Listed here are 9 point defects in crystals that contain zirconium with their distance to the site's neighbours and maximum gap near the Fermi level, all calculated with r2SCAN using VASP.

\begin{tabular}{lrrrr}
\hline
crystal & crystal structure & defect & mean distance to neighbours (Å) & max. gap near the Fermi level (eV) \\
\hline
ZrSn3S8 & R-3m & P-doped, cell of 24 atoms & 2.568 & 0.4 \\
LiZrAlPd & F-43m & Na-doped, cell of 32 atoms & 2.806 & 0.9 \\
ZrHfTi2O8 & Cm & 25\% Pd & 2.008 & 1.9 \\
Sr2ZrTiO6 & I4/m & N-doped, cell of 30 atoms & 2.074 & 2.0 \\
ZrTiO4 & P2/c & Bi-doped, cell of 24 atoms & 2.374 & 2.3 \\
ZrO2 & P2\_1/c & Pb-doped, cell of 24 atoms & 2.226 & 2.7 \\
ZrSiO4 & I4\_1/amd & W-doped, cell of 48 atoms & 2.184 & 2.8 \\
Zr2HfTiO8 & Cmmm & 25\% La & 2.332 & 2.9 \\
Ba3Zr2O7 & I4/mmm & F-doped, cell of 24 atoms & 2.339 & 3.9 \\
\hline
\end{tabular}

- There is no evident connection here between maximum gap near the Fermi level and distance to the site's neighbours.
- Of the crystals listed, 4 contain titanium. Their mean distance to the site's neighbours is 2.197 Å, compared with 2.425 Å for the others.
- The values of distance to the site's neighbours span the interval between ZrHfTi2O8 with 25% Pd, with 2.008 Å, and Na-doped LiZrAlPd, with 2.806 Å.